# Substitution energy and maximum gap near the Fermi level for a set of point defects in crystals that contain tungsten

Listed below are the substitution energy and maximum gap near the Fermi level of 19 point defects in crystals that contain tungsten. None of the values is taken from experiment: each was calculated with rev-vdW-DF2, with Quantum ESPRESSO used for the runs.

```
crystal     crystal structure                      defect  substitution energy (eV)  max. gap near the Fermi level (eV)
WMo3Te4Se4               P3m1   S-doped, cell of 48 atoms                     −1.27                                 0.2
WTe2                 P6_3/mmc  Se-doped, cell of 24 atoms                     −0.69                                 0.8
WMoTe4                  P-6m2   V-doped, cell of 24 atoms                     −0.53                                 0.6
WMo3Se8                  Pmm2  Ta-doped, cell of 24 atoms                     −0.29                                 0.7
W2Te2SeS                 P3m1  As-doped, cell of 24 atoms                      0.37                                 0.4
WMoTeSe3                 P3m1  As-doped, cell of 24 atoms                      0.42                                 0.7
WMoTe3Se                 P3m1  Cl-doped, cell of 24 atoms                      0.55                                 0.4
W2SeS3                   P3m1  Cl-doped, cell of 24 atoms                      0.77                                 0.5
W4TeSe6S                 P3m1   I-doped, cell of 48 atoms                      0.86                                 0.5
W3MoSe8                 P-6m2  Te-doped, cell of 36 atoms                      0.92                                 0.8
WTeSe                   P-6m2   P-doped, cell of 24 atoms                      0.94                                 0.4
W3MoSe4S4                Pmm2  Te-doped, cell of 24 atoms                      1.03                                 0.6
WMoTe3S                  P3m1   I-doped, cell of 24 atoms                      1.22                                 0.4
WMo2Se2S4                P3m1  As-doped, cell of 36 atoms                      1.42                                 0.4
WMo3Te5Se3               P3m1  Sb-doped, cell of 36 atoms                      1.55                                 0.2
W4SeS7                   P3m1  Cl-doped, cell of 36 atoms                      1.56                                 0.3
WSeS                    P-6m2   P-doped, cell of 24 atoms                      1.67                                 0.7
WS2                  P6_3/mmc   P-doped, cell of 24 atoms                      1.84                                 0.7
WMoTe2Se2                P3m1  Sb-doped, cell of 24 atoms                      1.84                                 0.5
```

If the crystals that contain sulfur are taken separately, 9 in number, their mean substitution energy is found to be 1.19 eV, compared with 0.34 eV for the remainder. The maximum gap near the Fermi level and the substitution energy appear to vary independently of each other in this set.

Each defect is neutral, and its energy is calculated for atoms exchanged with the pure elements.